The table lists the band gap and effective hole mass of 6 crystals that contain arsenic, calculated with PBEsol in PySCF. The geometries used here come from an earlier relaxation with PBE. No calculation is needed for the mean atomic mass, which follows from the formula.

```
crystal           band gap (eV)  mean atomic mass (u)  hole mass (mₑ)
Al4AsP3 (P-43m)           1.244                 34.47           0.304
Al4As3P (P-43m)           1.321                 45.46           0.248
Al4SbAsP2 (Amm2)          0.415                 45.82           0.249
Al4SbAsP2 (Pmm2)          0.452                 45.82           0.354
Al4SbAs2P (Pm)            0.641                 51.31           0.350
Al2SbAs (R3m)             0.341                 62.66           0.175
```

Crystals with a larger band gap mostly have a lower mean atomic mass. Al4SbAs2P departs from the tendency relative to Al4SbAsP2 (Amm2): a larger band gap (0.641 eV against 0.415 eV) with a higher mean atomic mass (51.31 u against 45.82 u). The band gap is largest for Al4As3P, at 1.321 eV, and smallest for Al2SbAs, at 0.341 eV.